# The density, lattice parameter a and bulk modulus of crystals of the CdI2 type

The table below lists the density, lattice parameter a and bulk modulus of 12 crystals of the CdI2 type. All values were calculated with PBE in VASP. Measured volumes are usually slightly smaller than those from PBE. Measured densities are correspondingly slightly higher.

| crystal | density (g/cm³) | a (Å) | bulk modulus (GPa) |
|---|---|---|---|
| Co2Cu | 8.9 | 2.50 | 176.9 |
| Co2Rh | 10.0 | 2.61 | 214.8 |
| Co2Ir | 13.8 | 2.63 | 237.0 |
| Ni2Pd | 9.8 | 2.64 | 180.4 |
| Co2Ag | 9.4 | 2.66 | 146.3 |
| NiRu2 | 11.1 | 2.66 | 256.9 |
| Ag2F | 8.4 | 3.04 | 80.5 |
| Al2In | 4.6 | 3.06 | 52.5 |
| Al2Sn | 4.6 | 3.18 | 55.5 |
| Ag2Cl | 7.0 | 3.37 | 53.0 |
| CaGe2 | 4.3 | 4.07 | 50.0 |
| Ta2Ag | 14.2 | 4.89 | 162.2 |

On the whole, the crystals with the higher bulk modulus are those with the smaller lattice parameter a. Compare NiRu2 with Co2Cu. The bulk modulus is 256.9 GPa for NiRu2 and 176.9 GPa for Co2Cu. The lattice parameter a, however, is 2.66 Å for NiRu2 and 2.50 Å for Co2Cu, so it is larger for NiRu2. A mean lattice parameter a of 2.60 Å holds for the 4 crystals that contain cobalt. The rest have a mean of 3.36 Å. The lattice parameter a is largest for Ta2Ag (4.89 Å). It is smallest for Co2Cu (2.50 Å).